**Crystals that contain indium: formation energy and volume per atom**

For 9 crystals that contain indium, the formation energy and volume per atom given below were obtained from PBEsol calculations carried out in VASP. Of the quantities in the table, the mean atomic mass alone is fixed by the formula and is not a calculated result.

```
crystal        structure  formation energy (eV/atom)  mean atomic mass (u)  volume per atom (Å³)
InBi           CsCl type                        0.04                161.90                27.963
AlGa2InBi3As          Cm                        0.01                122.89                30.747
In4Ni3Cu3Ag2        P3m1                        0.01                 86.81                15.071
In4Ag3Au            P3m1                        0.01                122.48                20.380
In4BrN3Cl2            Cm                       -0.14                 65.21                21.327
Ga3InSb2As2           Pm                       -0.16                 89.67                26.917
AlGaIn2Sb2As2         Pm                       -0.17                 89.96                28.575
MgZnIn4O8          F-43m                       -1.79                 48.35                12.775
Zn4AlInO7       P6_3/mmc                       -1.83                 39.64                11.550
```

Volume per atom and mean atomic mass are positively correlated in this set: crystals whose volume per atom is larger mostly have a higher mean atomic mass. This does not apply to every pair. Ga3InSb2As2 has a larger volume per atom than In4Ag3Au (26.917 Å³ and 20.380 Å³) and nevertheless a lower mean atomic mass (89.67 u and 122.48 u).